## Longitudinal speed of sound and shear modulus across crystals that contain mercury, computed values

The table below lists the longitudinal speed of sound and shear modulus of 16 crystals that contain mercury, all calculated with SevenNet-0 in SevenNet.

| crystal | structure | longitudinal speed of sound (km/s) | shear modulus (GPa) |
|---|---|---|---|
| CdHgS2 | P3m1 | 3.356 | 12.3 |
| Mg5HgSe2S4 | P3m1 | 4.509 | 15.5 |
| Ag2HgSiTe2SeO | Cm | 2.418 | 7.3 |
| ZnHg2S3 | P3m1 | 3.371 | 15.2 |
| Zn3Cd6HgTe8Se2 | C2 | 2.978 | 10.5 |
| MgCd4HgS6 | Cm | 3.935 | 15.1 |
| Li4HgGeO4 | C2/m | 4.702 | 37.5 |
| NaCuHg | P-6m2 | 2.237 | 10.1 |
| Hg2SnF6 | P-31m | 2.213 | 9.2 |
| CuAgHgSnSe4 | Ama2 | 2.766 | 6.3 |
| ZnCd6Hg3Te8Se2 | C2 | 2.869 | 10.3 |
| LuHgSn | half-Heusler | 2.622 | 3.7 |
| Mg3HgSeS3 | P3m1 | 4.274 | 16.0 |
| Ag2HgSiTe4 | I-42m | 2.834 | 8.3 |
| ZnCd4HgS6 | Cm | 3.899 | 15.8 |
| Hg5Se2S3 | Cm | 2.858 | 11.0 |

A higher longitudinal speed of sound is usually found in the crystals with a higher shear modulus, although not in every case. An example that breaks the trend is NaCuHg, which has a higher shear modulus than CuAgHgSnSe4 (10.1 GPa and 6.3 GPa) but a longitudinal speed of sound that is lower (2.237 km/s and 2.766 km/s). In the longitudinal speed of sound column the two ends are Li4HgGeO4 and Hg2SnF6: Li4HgGeO4 has the highest longitudinal speed of sound with 4.702 km/s, and Hg2SnF6 the lowest longitudinal speed of sound with 2.213 km/s.